Here we look at 11 crystals of space group C2/c. Their volume per atom, net spin moment per atom, band gap and density were calculated in Quantum ESPRESSO with PBEsol, and the table below shows the results.

| crystal | volume per atom (Å³) | net moment per atom (μB) | band gap (eV) | density (g/cm³) |
|---|---|---|---|---|
| Li2MnF5 | 10.568 | 0.50 | 0.8 | 3.22 |
| NiPd3 | 13.714 | 0.49 | 0.0 | 11.44 |
| CaCrCl5 | 23.992 | 0.43 | 0.5 | 2.66 |
| CaFeSi2O6 | 11.034 | 0.40 | 0.2 | 3.73 |
| CaCoSi2O6 | 10.882 | 0.30 | 0.0 | 3.83 |
| CaVCl5 | 24.844 | 0.29 | 0.0 | 2.56 |
| Co4B3 | 8.030 | 0.16 | 0.0 | 7.92 |
| CaTiCl5 | 25.710 | 0.14 | 0.0 | 2.45 |
| CaCoCl5 | 22.051 | 0.11 | 0.0 | 2.97 |
| CaNiCl5 | 22.196 | 0.03 | 0.0 | 2.95 |
| FeSbO2F2 | 13.132 | 0.00 | 0.7 | 5.22 |

If you plot the volume per atom against the density, most points follow a falling trend, so a higher density usually means a smaller volume per atom. You can see an exception in NiPd3 and Li2MnF5: NiPd3 has the higher density of the two, 11.44 g/cm³ compared with 3.22 g/cm³, and still its volume per atom (13.714 Å³) is larger than that of Li2MnF5 (10.568 Å³). It may seem surprising that NiPd3 is denser than Li2MnF5 while taking up more volume per atom. The explanation is the mean atomic mass, which is 94 u for NiPd3 and only 20 u for Li2MnF5. Density is mass over volume per atom, and the heavier atoms more than make up for the extra room. The 7 crystals that contain calcium have a mean density of 3.02 g/cm³, while the others average 6.95 g/cm³. Band gaps calculated with PBEsol are usually smaller than measured ones. Whether all of these crystals can be made is not something these calculations reveal, and some exist only on paper.